### Computed electron affinity and ionisation energy for selected sheets that contain tungsten

We calculated the electron affinity and ionisation energy for 8 sheets that contain tungsten with HSE06@PBE in GPAW. The results are given in the table. The structures used here had first been relaxed with a different method, LDA.

| crystal | electron affinity (eV) | ionisation energy (eV) |
|---|---|---|
| WMoS4 | 3.6 | 5.98 |
| WS2 | 3.3 | 5.88 |
| WMo3Se2S6 | 3.5 | 5.84 |
| WMoSeS3 | 3.4 | 5.80 |
| W3MoSe2S6 | 3.3 | 5.76 |
| W2SeS3 | 3.2 | 5.72 |
| WSe2 | 3.1 | 5.32 |
| WTe2 | 3.1 | 4.86 |

Crystals with a larger electron affinity mostly had a higher ionisation energy as well, though the tendency was not strict. One exception was WMoSeS3. Its electron affinity of 3.4 eV was larger than the 3.3 eV of WS2, but its ionisation energy of 5.80 eV was lower than the 5.88 eV of WS2.

For the 4 entries that contain molybdenum, the mean ionisation energy came to 5.84 eV, whereas the other entries gave 5.45 eV. At one end of the range stood WMoS4, with an ionisation energy of 5.98 eV, the highest ionisation energy in the table. At the other end stood WTe2, with 4.86 eV.